We calculated the density, degree of spin polarisation near the Fermi level and volume per atom of 9 crystals that contain nitrogen. The method was PBEsol. The calculations ran in VASP 6.6.1.

| crystal | density (g/cm³) | degree of spin polarisation (%) | volume per atom (Å³) |
|---|---|---|---|
| Sc2CoGeN4 (P-6m2) | 4.814 | 73 | 11.966 |
| RbCrCuN2 (P-4m2) | 4.875 | 58 | 15.602 |
| VCr4N5 (R-3m) | 6.473 | 45 | 8.439 |
| Zr3CrN4 (R-3m) | 7.264 | 22 | 10.907 |
| NbCr2N3 (Immm) | 7.182 | 16 | 9.207 |
| Nb2CrCN2 (Imm2) | 7.671 | 13 | 10.024 |
| ZrHfCrN3 (P3m1) | 9.615 | 8 | 10.469 |
| CrWN2 (P4/mmm) | 11.697 | 7 | 9.364 |
| MnSnBiN (P3m1) | 7.764 | 2 | 21.207 |

As a rule, a higher density goes with a lower degree of spin polarisation near the Fermi level in this table. Not every pair follows the trend. For Zr3CrN4, the density is 7.264 g/cm³ and the degree of spin polarisation near the Fermi level is 22 %. For NbCr2N3, they are 7.182 g/cm³ and 16 %. So Zr3CrN4 has the higher density but the higher degree of spin polarisation near the Fermi level.